Computed minimum direct gaps of crystals that contain indium

For 11 crystals that contain indium, the table gives the minimum direct gaps, as calculated with SCAN in VASP 6.6.1. The crystal structures were relaxed beforehand with PBE. No calculation is needed for the mean atomic mass, which follows from the formula.

```
crystal,minimum direct gap (eV),mean atomic mass (u)
ScInO3 (R32),3.49,41.6
InAlN2 (P4/mmm),2.62,42.5
Zn3AlInO6 (R3m),1.66,39.4
ScZn3InO6 (R3m),1.64,41.1
ScAlIn2N4 (Cm),1.44,44.7
Sc2InN3 (I4/mmm),0.98,41.1
InP (zinc blende),0.75,72.9
InCo3SnS2 (R-3m),0.65,67.8
Al2InSb3 (P3m1),0.62,89.0
ScGaIn3N5 (R3m),0.54,52.9
Al2GaInSb4 (Cm),0.30,90.7
```

In most cases, the crystal with the larger minimum direct gap has the lower mean atomic mass. This does not hold for InAlN2 and Sc2InN3. The minimum direct gap of InAlN2, 2.62 eV, exceeds the 0.98 eV of Sc2InN3, but the mean atomic mass of InAlN2 is higher: 42.5 u against 41.1 u. Of all entries, ScInO3 has the largest minimum direct gap and Al2GaInSb4 the smallest: 3.49 eV and 0.30 eV. For the 3 crystals that contain oxygen, the minimum direct gap averages 2.26 eV. For the remaining crystals it averages 0.99 eV.